# The Fermi velocities of crystals that contain tungsten

For 6 crystals that contain tungsten, we collect here the Fermi velocities as calculated with PBE+SOC using VASP. The crystal structures had been relaxed beforehand with PBEsol. Note on the columns: the mean atomic mass is derived from the formula, not from the calculations.

```
crystal        mean Fermi velocity (×10⁵ m/s)  mean atomic mass (u)
TaW2 (I4/mmm)                             7.6                   183
VW3 (Cmmm)                                5.9                   151
W2Mo (I4/mmm)                             7.1                   155
TiW2 (I4/mmm)                             4.5                   139
NbW2 (I4/mmm)                             7.9                   154
WSiGe (I4mm)                              4.8                    95
```

There is a general trend for the Fermi velocity to be higher where the mean atomic mass is higher. Still, there are departures from the trend, such as TaW2 and NbW2. Here TaW2 has the higher mean atomic mass, at 183 u against 154 u, while its Fermi velocity is lower, at 7.6 ×10⁵ m/s against 7.9 ×10⁵ m/s. Of all entries, NbW2 shows the highest Fermi velocity, 7.9 ×10⁵ m/s, and TiW2 the lowest, 4.5 ×10⁵ m/s. Compare VW3 (mean atomic mass 151 u, Fermi velocity 5.9 ×10⁵ m/s) with NbW2 (mean atomic mass 154 u, Fermi velocity 7.9 ×10⁵ m/s): nearly equal in mean atomic mass, yet clearly apart in Fermi velocity.